Point defects in crystals that contain oxygen, maximum shift of a host atom and maximum gap near the Fermi level

We calculated maximum shift of a host atom and maximum gap near the Fermi level for 9 point defects in crystals that contain oxygen with PBEsol, running VASP 6.6.1. The values follow.

```json
[
  {"crystal": "NaTi2BiO6", "crystal structure": "P4mm", "defect": "O interstitial, cell of 31 atoms", "max. shift of a host atom (Å)": 0.6, "max. gap near the Fermi level (eV)": 2.3},
  {"crystal": "ZnSnO3", "crystal structure": "R32", "defect": "Li interstitial, cell of 41 atoms", "max. shift of a host atom (Å)": 0.5, "max. gap near the Fermi level (eV)": 1.1},
  {"crystal": "HfO2", "crystal structure": "P2_1/c", "defect": "Cu interstitial, cell of 25 atoms", "max. shift of a host atom (Å)": 0.3, "max. gap near the Fermi level (eV)": 2.4},
  {"crystal": "BiVO4", "crystal structure": "I4_1/a", "defect": "Bi-on-V antisite, cell of 24 atoms", "max. shift of a host atom (Å)": 0.3, "max. gap near the Fermi level (eV)": 1.1},
  {"crystal": "NbInO4", "crystal structure": "P2/c", "defect": "In vacancy, cell of 23 atoms", "max. shift of a host atom (Å)": 0.3, "max. gap near the Fermi level (eV)": 2.9},
  {"crystal": "MgZnO2", "crystal structure": "Cm", "defect": "O vacancy (site 5 of 6), cell of 23 atoms", "max. shift of a host atom (Å)": 0.2, "max. gap near the Fermi level (eV)": 1.9},
  {"crystal": "CdSb2O6", "crystal structure": "P-31m", "defect": "H interstitial, cell of 28 atoms", "max. shift of a host atom (Å)": 0.2, "max. gap near the Fermi level (eV)": 1.4},
  {"crystal": "HfSn3O8", "crystal structure": "Pmmm", "defect": "O vacancy (site 1 of 4), cell of 23 atoms", "max. shift of a host atom (Å)": 0.2, "max. gap near the Fermi level (eV)": 0.8},
  {"crystal": "MgZnSi2O6", "crystal structure": "R3", "defect": "Zn-on-Mg antisite, cell of 40 atoms", "max. shift of a host atom (Å)": 0.0, "max. gap near the Fermi level (eV)": 4.4}
]
```

The Zn-on-Mg antisite in MgZnSi2O6 has the largest maximum gap near the Fermi level in the table, 4.4 eV. The smallest belongs to the O vacancy in HfSn3O8, with 0.8 eV. In these data, maximum gap near the Fermi level does not follow maximum shift of a host atom in any clear way.